Here are 7 point defects in crystals that contain oxygen with their maximum atomic spin moment and maximum gap near the Fermi level. None of these numbers were measured. They come from HLE17 calculations run in VASP. The crystal structures were relaxed beforehand with a different method, r2SCAN.

```
crystal,crystal structure,defect,max. spin moment of an atom (μB),max. gap near the Fermi level (eV)
TiO2,I4_1/amd,"Mg-doped, cell of 30 atoms",0.22,1.87
YCuO2,R-3m,"Cd-doped, cell of 28 atoms",0.23,1.50
CdSiSnO5,C2/c,"In-doped, cell of 32 atoms",0.26,2.08
ScNbO4,P2/c,"Sn-doped, cell of 48 atoms",0.29,3.24
Ta2O5,Pmmn,12.5% Pt,0.29,0.76
SrO2,Cmcm,"Y-doped, cell of 36 atoms",0.45,2.20
Ni2SiO4,spinel,3.12% C,1.60,1.27
```

At the top for maximum gap near the Fermi level stands Sn-doped ScNbO4, with 3.24 eV. At the bottom stands Ta2O5 with 12.5% Pt, with 0.76 eV. Does the maximum gap near the Fermi level follow the maximum atomic spin moment here? Not in any clear way.